**Computed band gap, formation energy and lattice parameter c for crystals of space group I422**

The table below lists the band gap, formation energy and lattice parameter c of 10 crystals of space group I422. I calculated all values with r2SCAN in GPAW.

| crystal | band gap (eV) | formation energy (eV/atom) | c (Å) |
|---|---|---|---|
| CsKH2F4 | 7.3 | −2.38 | 7.41 |
| Ga3TlS4 | 0.7 | −0.65 | 6.11 |
| GaTl3S4 | 0.6 | −0.23 | 6.82 |
| InTl3S4 | 0.4 | −0.30 | 6.85 |
| GaIn3Te4 | 0.3 | −0.32 | 7.16 |
| CsRbAg2F6 | 0.0 | −2.06 | 8.73 |
| YIn3Te4 | 0.0 | −0.53 | 7.57 |
| SrCaPd8Sn4 | 0.0 | −0.68 | 8.54 |
| SrCaNi8Sn4 | 0.0 | −0.30 | 7.74 |
| YGa3Te4 | 0.0 | −0.51 | 6.91 |

Among these crystals, the lattice parameter c of CsRbAg2F6 is largest, at 8.73 Å, while that of Ga3TlS4 is smallest, at 6.11 Å. In most cases, the crystal with the larger band gap has the smaller lattice parameter c. One counterexample is CsKH2F4 compared with InTl3S4. Its band gap is larger (7.3 eV versus 0.4 eV), while its lattice parameter c is larger (7.41 Å versus 6.85 Å). The 3 crystals that contain sulfur have a mean lattice parameter c of 6.59 Å. For the others the mean is 7.72 Å.